# Calculated band gap and effective electron mass of crystals of space group Cc

For this exercise we take 13 crystals of space group Cc and tabulate their band gap and effective electron mass, values that were calculated with PBE using CP2K 2026.2. We start from structures that had already been relaxed with PBEsol. Note that the column for the mean atomic mass comes from the formula alone and not from the calculations. With PBE, calculated band gaps usually come out smaller than the measured values.

```
crystal   band gap (eV)  mean atomic mass (u)  electron mass (mₑ)
ZrSiN2O           3.405                    33               2.098
HfSiN2O           3.845                    50               0.829
LiNbSO2           0.720                    33               0.595
SiGeN2O           3.864                    29               0.434
SiSnN2O           2.488                    38               0.418
BaGa2O4           3.079                    49               0.363
SrGa2O4           2.977                    42               0.357
Al2InN3           2.098                    35               0.240
Cd4SiS6           1.531                    61               0.191
AlGaInN3          1.756                    42               0.189
Ge2SnN4           0.972                    46               0.166
GaCuSeS           0.521                    61               0.086
In3AsP2           0.312                    80               0.025
```

There is a general tendency for the effective electron mass to be larger in crystals whose band gap is larger, even if not every pair follows it. SrGa2O4 and LiNbSO2 go against this tendency. SrGa2O4 has the larger band gap (2.977 eV against 0.720 eV), yet its effective electron mass is smaller: 0.357 mₑ against 0.595 mₑ. The band gap is largest for SiGeN2O, at 3.864 eV, and smallest for In3AsP2, at 0.312 eV.